### Table of electron affinity, band gap, mean nearest-neighbour distance and surface energy for films with (001) faces that contain oxygen

For 9 films with (001) faces that contain oxygen, the electron affinity, band gap, mean nearest-neighbour distance and surface energy were calculated at the r2SCAN level using the unnamed code. The results are collected in the following table.

| crystal | crystal structure | film | electron affinity (eV) | band gap (eV) | mean nearest-neighbour distance (Å) | surface energy (J/m²) |
|---|---|---|---|---|---|---|
| CuWO4(001) | P2/c | 7.5 Å | 7.2 | 0.817 | 1.8134 | 1.0 |
| NaIO4(001) | I4_1/a | 11.4 Å | 5.9 | 2.817 | 1.8914 | 0.2 |
| LuGaO3(001) | C2/m | 17.9 Å | 4.3 | 2.273 | 1.8991 | 1.8 |
| TaGaO4(001) | P2/c | 9.9 Å | 3.8 | 3.426 | 1.8915 | 1.6 |
| SiO2(001) | rutile | 5.3 Å | 3.1 | 5.139 | 1.6664 | 1.0 |
| SrMoO4(001) | I4_1/a | 6.1 Å | 3.0 | 4.267 | 1.8907 | 0.5 |
| HfO2(001) | P2_1/c | 10.5 Å | 2.8 | 4.711 | 1.9946 | 1.7 |
| Mg2ZnO3(001) | Immm | 9.1 Å | 2.5 | 1.901 | 2.0279 | 2.3 |
| ZrO2(001) | Pnma | 9.7 Å | 1.9 | 4.491 | 1.9960 | 0.9 |

At one end of the electron affinity range stands CuWO4(001) with 7.2 eV. At the other end stands ZrO2(001) with 1.9 eV. The electron affinity and the mean nearest-neighbour distance tend to run in opposite directions: where the electron affinity is larger, the mean nearest-neighbour distance is usually smaller. The trend does not hold for every pair. NaIO4(001) has the larger electron affinity (5.9 eV against 3.1 eV), yet its mean nearest-neighbour distance is larger than that of SiO2(001) (1.8914 Å against 1.6664 Å).